# Density of states near the Fermi level and Fermi velocity of crystals of space group Cmmm

We ran WC calculations in FLEUR MaX-R8.1 on 10 crystals of space group Cmmm, and what you see in the table are the resulting density of states near the Fermi level and Fermi velocity. One thing to keep in mind: the structures were relaxed beforehand with a different method, PBE. Unlike the other values, the mean atomic mass doesn't come from a calculation. The formula fixes it.

\begin{tabular}{lrrr}
\hline
crystal & mean atomic mass (u) & DOS within 0.2 eV of the Fermi level (states/eV per atom) & mean Fermi velocity (×10⁵ m/s) \\
\hline
AlCu2Ag & 65.49 & 0.3 & 9.8 \\
VMo & 73.45 & 0.9 & 5.1 \\
VW & 117.39 & 0.9 & 4.9 \\
TiTaSi2 & 71.25 & 0.5 & 4.4 \\
TiSi & 37.98 & 0.6 & 4.2 \\
TiW & 115.85 & 1.4 & 4.0 \\
Fe3Co & 56.62 & 0.8 & 3.5 \\
ZrV & 71.08 & 1.8 & 3.3 \\
TiV & 49.40 & 2.1 & 3.0 \\
NiRu & 79.88 & 1.8 & 2.8 \\
\hline
\end{tabular}

For Fermi velocity, the two ends are AlCu2Ag at 9.8 ×10⁵ m/s and NiRu at 2.8 ×10⁵ m/s. A crystal with a higher Fermi velocity here usually has a lower density of states near the Fermi level, though it isn't a strict rule. If you compare VMo with TiSi, it goes against the trend. VMo has the higher Fermi velocity (5.1 ×10⁵ m/s against 4.2 ×10⁵ m/s), and still its density of states near the Fermi level (0.9 states/eV per atom) is higher than that of TiSi (0.6 states/eV per atom).